### Films with (100) faces that contain oxygen: mean nearest-neighbour distance and minimum direct gap

For 10 films with (100) faces that contain oxygen we calculated the mean nearest-neighbour distance and minimum direct gap with LDA, using Quantum ESPRESSO 7.5. The results are collected in the table below.

```
crystal         crystal structure                     film  mean nearest-neighbour distance (Å)  minimum direct gap (eV)
ZnO(100)                 P4_2/mnm                    8.3 Å                               1.8677                    1.162
Hf3Ti2O10(100)                  –   9 Å, Ti at the surface                               1.9639                    1.547
AlGa3O6(100)                    –  12 Å, Al at the surface                               1.8407                    2.741
Sr2MgWO6(100)                I4/m                    5.5 Å                               1.9356                    2.764
Zr2Hf3O10(100)                  –   9 Å, Zr at the surface                               2.0472                    2.995
Sr2HfTiO6(100)               I4/m                   11.1 Å                               2.0264                    3.101
HfO2(100)                       –   9 Å, Hf at the surface                               2.0399                    3.259
AlGaO3(100)                  C2/m                   11.5 Å                               1.8293                    3.265
ZrTiO4(100)                 I-4m2                    3.9 Å                               1.8844                    3.935
Al2O3(100)                   C2/m                   22.7 Å                               1.7784                    4.691
```

For the crystals in the table, the minimum direct gap and the mean nearest-neighbour distance appear to be unrelated.